Bulk modulus, band gap, density and volume per atom of crystals that contain arsenic

I ran 9 crystals that contain arsenic through VASP 6.6.1 at the PBEsol+D3(BJ) level. The table gives their bulk modulus, band gap, density and volume per atom.

```
crystal               bulk modulus (GPa)  band gap (eV)  density (g/cm³)  volume per atom (Å³)
Sr3BiAs (Pm-3m)                    33.71            0.0            4.866                 37.32
TlAs (zinc blende)                 51.05            0.0            7.917                 29.29
In4SbAs3 (P-43m)                   56.17            0.0            5.792                 28.88
Al4SbAs3 (P-43m)                   70.95            0.6            3.969                 23.77
MgGeAsP (I2_12_12_1)               66.67            1.1            3.716                 22.66
GaAs (zinc blende)                 74.87            0.7            5.455                 22.02
Al4As3P (Amm2)                     80.19            1.1            3.477                 21.71
Al4As3P (P-43m)                    80.31            1.2            3.478                 21.70
Al4AsP3 (P-43m)                    87.56            1.1            2.786                 20.54
```

Volume per atom and bulk modulus tend to go opposite ways. Where the volume per atom is larger, the bulk modulus is usually lower. MgGeAsP and Al4SbAs3 are a counterexample. With 23.77 Å³ against 22.66 Å³, Al4SbAs3 has the larger volume per atom. But its bulk modulus is higher: 70.95 GPa, against 66.67 GPa for MgGeAsP. Of these crystals, 4 contain aluminium. Their mean bulk modulus is 79.75 GPa, against 56.49 GPa for the rest.